## Formation energy and density of states near the Fermi level of crystals of space group P4/mmm that contain tungsten

This table lists the formation energy and density of states near the Fermi level of 9 crystals of space group P4/mmm that contain tungsten, calculated with HSE06 in the unnamed code. Unlike the other columns, the mean atomic mass is obtained from the formula alone.

| crystal | formation energy (eV/atom) | mean atomic mass (u) | DOS within 0.2 eV of the Fermi level (states/eV per atom) |
|---|---|---|---|
| WMoSi4 | -0.4637 | 65 | 0.051 |
| Ti3Cu2W | 0.0308 | 76 | 0.850 |
| Ti3Zn2W | -0.1285 | 76 | 0.560 |
| Ti2AlW | -0.3034 | 77 | 0.402 |
| Ti3Ru2W | -0.6258 | 88 | 0.460 |
| Nb5Co4W | 0.3064 | 88 | 0.673 |
| Ti2InW | -0.2080 | 99 | 0.433 |
| NbWMo2 | -0.1123 | 117 | 0.373 |
| Ru2WMo | 0.0917 | 120 | 0.823 |

Of the crystals listed, Ti3Cu2W has the highest density of states near the Fermi level (0.850 states/eV per atom) and WMoSi4 the lowest (0.051 states/eV per atom). In general, a higher formation energy is accompanied by a higher density of states near the Fermi level, with some exceptions. The tendency does not hold for NbWMo2 and Ti3Ru2W. Although the formation energy of NbWMo2 is higher (-0.1123 eV/atom compared with -0.6258 eV/atom), its density of states near the Fermi level, 0.373 states/eV per atom, is lower than that of Ti3Ru2W, 0.460 states/eV per atom.